# Calculated Fermi velocity and density of states near the Fermi level of crystals that contain platinum

This table holds calculated Fermi velocity and density of states near the Fermi level for 8 crystals that contain platinum. The method was r2SCAN+rVV10, run in VASP 6.6.1. Before these calculations, the structures had been relaxed with r2SCAN. The mean atomic mass was worked out from the formula. The calculations did not produce it.

```
crystal,structure,mean atomic mass (u),mean Fermi velocity (×10⁵ m/s),DOS within 0.2 eV of the Fermi level (states/eV per atom)
MgPt,R-3m,109.7,8.58,0.41
PdPtSi,I-4m2,109.9,6.95,0.43
Pt2Mo,Immm,162.0,5.38,0.60
MnNiPdPt,P2/m,103.8,4.90,0.59
FeNiPdPt,P2/m,104.0,4.05,0.70
CoNiPdPt,P2/m,104.8,3.75,0.79
CrNiPdPt,P2/m,103.0,3.37,1.11
LiSc2Pt,Heusler,73.0,2.27,0.74
```

For MgPt, the Fermi velocity is 8.58 ×10⁵ m/s. No other crystal here reaches that. At the other end stands LiSc2Pt, with 2.27 ×10⁵ m/s. The density of states near the Fermi level tends to fall as the Fermi velocity rises. It is mostly lower where the Fermi velocity is higher. Check Pt2Mo and MnNiPdPt for yourself. Pt2Mo has the higher Fermi velocity (5.38 ×10⁵ m/s, against 4.90 ×10⁵ m/s for MnNiPdPt), yet its density of states near the Fermi level (0.60 states/eV per atom) is higher than that of MnNiPdPt (0.59 states/eV per atom). The mean Fermi velocity is 4.02 ×10⁵ m/s for the 4 crystals that contain nickel. It is 5.79 ×10⁵ m/s for the remaining ones.